**Crystals of space group P4/mmm: volume per atom and density**

Here you find calculated volume per atom and density for 19 crystals of space group P4/mmm. The method is SevenNet-l3i5, and the program is SevenNet. The mean atomic mass is taken from the formula. It is not a result of the calculations.

```
crystal,volume per atom (Å³),mean atomic mass (u),density (g/cm³)
KTlCl2,34.0,78.6,3.838
Al4CuRu,16.8,45.4,4.503
Ti2SnPbS6,21.7,61.4,4.699
YScN2,13.3,40.5,5.043
Sr3Fe2NiO6,14.3,44.1,5.130
TiNiSi2,12.9,40.7,5.247
KScRu2O6,11.9,38.2,5.346
Al6Co2Pt,15.7,52.8,5.567
GePbSeS,25.5,97.7,6.375
La2CrFeO6,12.2,48.2,6.544
NaBi,29.1,116.0,6.626
Ba2MnHgO4,18.6,74.3,6.640
RbLaTa2O7,15.8,63.5,6.655
ZrPbSeO2,19.5,81.9,6.981
Al2Ni9Ge,11.3,54.6,8.029
Ta2AlRu3,15.2,115.3,12.562
AlCuPt2,14.1,120.2,14.122
TaWC2,10.9,97.2,14.766
FeNiIr2,12.7,124.7,16.316
```

As a rule, a higher mean atomic mass comes with a higher density. There may be exceptions. Compare KTlCl2 (mean atomic mass 78.6 u, density 3.838 g/cm³) with KScRu2O6 (mean atomic mass 38.2 u, density 5.346 g/cm³). KTlCl2 has the higher mean atomic mass, yet the lower density. Here the atomic mass does not decide the result. The atoms of KTlCl2 are heavier, yet it is the less dense crystal. Each atom has 34.0 Å³ of space, against 11.9 Å³ in KScRu2O6. Since density is mean atomic mass over volume per atom, that is the reason.